Table of maximum atomic spin moment, gap between filled and empty levels and distance to the site's neighbours for point defects in crystals that contain nitrogen

The table lists the maximum atomic spin moment, gap between filled and empty levels and distance to the site's neighbours of 20 point defects in crystals that contain nitrogen, calculated with PBEsol in the unnamed plane-wave code.

```
crystal    crystal structure                                              defect  max. spin moment of an atom (μB)  gap between filled and empty levels (eV)  mean distance to neighbours (Å)
MgCN2               P6_3/mmc                          Sb-doped, cell of 72 atoms                              0.27                                      0.32                             2.46
Mg2PN3                Cmc2_1                                            6.25% Sb                              0.18                                      0.35                             2.41
ScN              zinc blende                          Pb-doped, cell of 32 atoms                              0.13                                      0.05                             2.34
Hf3N4                  I-43d                          Cr-doped, cell of 28 atoms                              1.76                                      0.00                             2.27
ScInN2                  R-3m  7.69% Ti, +1.6% biaxial strain in the (0001) plane                              0.43                                      0.00                             2.21
InN                 wurtzite                          Ag-doped, cell of 36 atoms                              0.38                                      0.00                             2.20
AlBN2                 Pmc2_1                          Pb-doped, cell of 32 atoms                              0.17                                      0.02                             2.18
ScAl2GaN4                 Pm                          Cd-doped, cell of 32 atoms                              0.12                                      0.00                             2.17
Hf3Ge3N8                Imm2                           C-doped, cell of 28 atoms                              0.33                                      0.18                             2.14
Si2GeN4                   Pm                                            12.5% Bi                              0.17                                      0.31                             2.13
SiN2                    Pa-3                          Nb-doped, cell of 48 atoms                              0.49                                      0.24                             2.08
Si2N2O                Cmc2_1                          Au-doped, cell of 40 atoms                              0.22                                      0.37                             2.04
Li2MnN2                P-3m1                           O-doped, cell of 45 atoms                              2.43                                      0.00                             2.00
Ta3NbN4O4                 Cm                                             12.5% C                              0.30                                      0.22                             1.99
Ge3N4                  Fd-3m                                             3.12% C                              0.23                                      0.00                             1.98
Ga3AlN4                   Cm                          Fe-doped, cell of 32 atoms                              3.40                                      0.61                             1.95
Mg3WN4                Pmn2_1                          Ta-doped, cell of 32 atoms                              0.14                                      0.00                             1.94
GaN              zinc blende                                            6.25% Cr                              2.22                                      0.00                             1.93
Si3N4                  I-43d                                            4.17% Al                              0.05                                      0.00                             1.85
Mg3BN3              P6_3/mmc                          Ge-doped, cell of 56 atoms                              0.17                                      0.00                             1.77
```

There is no clear link between gap between filled and empty levels and maximum atomic spin moment here. The maximum atomic spin moment ranges from 0.05 μB for Si3N4 with 4.17% Al to 3.40 μB for Fe-doped Ga3AlN4. Mean maximum atomic spin moment: 1.91 μB for the 3 crystals that contain gallium, 0.46 μB for the others.